Calculated elastic constant C33, formation energy and elastic constant C11 for crystals of space group P4/nmm

This table collects calculated elastic constant C33, formation energy and elastic constant C11 for 8 crystals of space group P4/nmm. The method throughout is PBEsol, and the program is VASP.

```
crystal  C33 (GPa)  formation energy (eV/atom)  C11 (GPa)
ZrNiGe2        192                     −0.6620      223.5
TaVN           494                     −1.0046      538.2
WS3             10                     −0.0577       95.4
CaZnAsF         92                     −1.8659      148.7
RbCdSb          32                     −0.3845       48.5
TiCu           208                     −0.1434      197.2
PbClF           72                     −1.8212       88.5
Co2Sb          272                      0.0238      186.4
```

Sorting the table by the elastic constant C33 leaves the formation energy without any clear pattern. Of the crystals listed, Co2Sb has the highest formation energy, at 0.0238 eV/atom, and CaZnAsF has the lowest formation energy, at −1.8659 eV/atom.